## Volume per atom and maximum atomic spin moment of crystals that contain lanthanum: calculated values

The table lists the calculated volume per atom and maximum atomic spin moment of 12 crystals that contain lanthanum, obtained at the PBE level with VASP.

| crystal | structure | volume per atom (Å³) | max. spin moment of an atom (μB) |
|---|---|---|---|
| La2TiCo16 | R3m | 13.27 | 1.5 |
| LaMn2C | P6_222 | 15.15 | 2.5 |
| LaFe5Sn | P6_3/mmc | 15.91 | 2.5 |
| La2Mn7As4 | Pmn2_1 | 16.69 | 2.9 |
| La7Ni4B9 | C2/m | 18.82 | 0.0 |
| La2Mn3Ge5 | Ibam | 18.88 | 2.9 |
| La2Mg17Co4 | I-42m | 20.82 | 0.0 |
| La3MnNi3 | Cmcm | 21.23 | 3.4 |
| La3In4Co4 | C2/m | 21.80 | 1.1 |
| LaGdPd2Sb4 | P4mm | 25.01 | 6.8 |
| La12InCo6 | Im-3 | 27.69 | 0.0 |
| La3MnBi5 | P6_3/mcm | 30.29 | 3.6 |

For the 4 crystals that contain cobalt, the average maximum atomic spin moment was 0.7 μB. The remaining crystals averaged 3.1 μB. The volumes per atom did not follow the maximum atomic spin moments in any evident way.